The Young's modulus, bulk modulus and mean nearest-neighbour distance of crystals of space group P2/m from calculation

The table below lists the Young's modulus, bulk modulus and mean nearest-neighbour distance of 13 crystals of space group P2/m, all calculated with PET-OMAD-S in UPET.

```
crystal	Young's modulus (GPa)	bulk modulus (GPa)	mean nearest-neighbour distance (Å)
TiTaAl8	121.5	97	2.7890
Au3PtSn4	77.6	96	2.7567
Ag3PtSn4	57.7	79	2.7497
CuAu3Sb4	56.8	92	2.7345
ReW6Mo	298.8	300	2.7132
BaCaSi4	86.3	58	2.6154
TaAsP	226.8	147	2.5156
HfInC2	225.3	183	2.3058
ZrTa5C6	401.1	292	2.2211
BaMg2N2	102.8	64	2.1915
ZrW2MoN4	473.6	327	2.1770
ScAl2InN4	346.5	219	2.1068
TaW3O8	330.0	280	1.9749
```

If you sort the table by bulk modulus, you will find that a higher bulk modulus generally means a higher Young's modulus. One exception is worth pointing out: CuAu3Sb4 has a higher bulk modulus than BaCaSi4 (92 GPa against 58 GPa), but its Young's modulus is lower, 56.8 GPa compared with 86.3 GPa.

If we separate out the 3 crystals that contain tungsten, their Young's modulus averages 367.5 GPa, against 170.2 GPa for the others. At one end of the range is ZrW2MoN4, whose Young's modulus is highest in the table at 473.6 GPa, and at the other end is CuAu3Sb4, whose Young's modulus is lowest, at 56.8 GPa.